### Volume per atom, density and formation energy of crystals that contain silver

Below you'll find volume per atom, density and formation energy of 16 crystals that contain silver, as calculated with PBE in VASP 6.6.1.

| crystal | volume per atom (Å³) | density (g/cm³) | formation energy (eV/atom) |
|---|---|---|---|
| Rb2KCr2AgO8 (P-3m1) | 17.64 | 3.697 | -1.8003 |
| Li4AgF5 (R-3m) | 9.60 | 3.989 | -2.5494 |
| K2FeAgF6 (Fm-3m) | 16.52 | 3.577 | -2.2385 |
| Ag2WSnS6 (R3) | 21.23 | 5.558 | -0.1594 |
| AgAu (Fd-3m) | 17.84 | 14.190 | -0.0435 |
| NaSc2AgTe2Se2 (P4/mmm) | 24.31 | 5.412 | -0.9686 |
| LiAg3Cl4 (P-43m) | 25.87 | 3.791 | -0.8163 |
| YAgPb (P-62m) | 25.07 | 8.918 | -0.4133 |
| NaSc2AgTe4 (P4/mmm) | 26.88 | 5.647 | -0.8217 |
| SrAg4Bi2 (R-3m) | 25.25 | 8.803 | -0.2128 |
| MnAl4Ag (I4/mmm) | 17.61 | 4.256 | -0.0196 |
| In2CuAgSe4 (Aem2) | 27.31 | 5.449 | -0.4014 |
| GaAg2 (P-62m) | 17.35 | 9.105 | -0.0504 |
| Cu2AgSb (P3m1) | 17.69 | 8.369 | 0.1417 |
| Al4Ni3Ag (R-3m) | 13.61 | 5.979 | -0.2703 |
| In2Ag2Au3Sn2 (Imm2) | 23.72 | 9.907 | -0.1224 |

Of all entries, AgAu shows the highest density, 14.190 g/cm³, and K2FeAgF6 the lowest, 3.577 g/cm³. In general, a higher formation energy comes with a higher density in this table. MnAl4Ag goes against this: its formation energy is higher than that of YAgPb (-0.0196 eV/atom against -0.4133 eV/atom), yet its density is lower, 4.256 g/cm³ against 8.918 g/cm³. PBE usually gives volumes slightly larger than measured, so the densities come out slightly too low.